For this exercise we computed the volume per atom and Poisson's ratio of 7 crystals of space group Cmmm with LDA, using Quantum ESPRESSO 7.5, and collected the results in the following table.

| crystal | volume per atom (Å³) | Poisson's ratio |
|---|---|---|
| TiSiO4 | 8.89 | 0.263 |
| ScAlGa2N4 | 9.35 | 0.232 |
| ScAlIn2N4 | 10.94 | 0.260 |
| Y2ScAlN4 | 12.13 | 0.229 |
| TiSi | 13.78 | 0.315 |
| TaSi | 15.07 | 0.295 |
| SrLaCu4Si4 | 16.23 | 0.249 |

The volume per atom is largest for SrLaCu4Si4, at 16.23 Å³, and smallest for TiSiO4, at 8.89 Å³. If you compare the Poisson's ratio with the volume per atom, you will not find a consistent pattern in this table.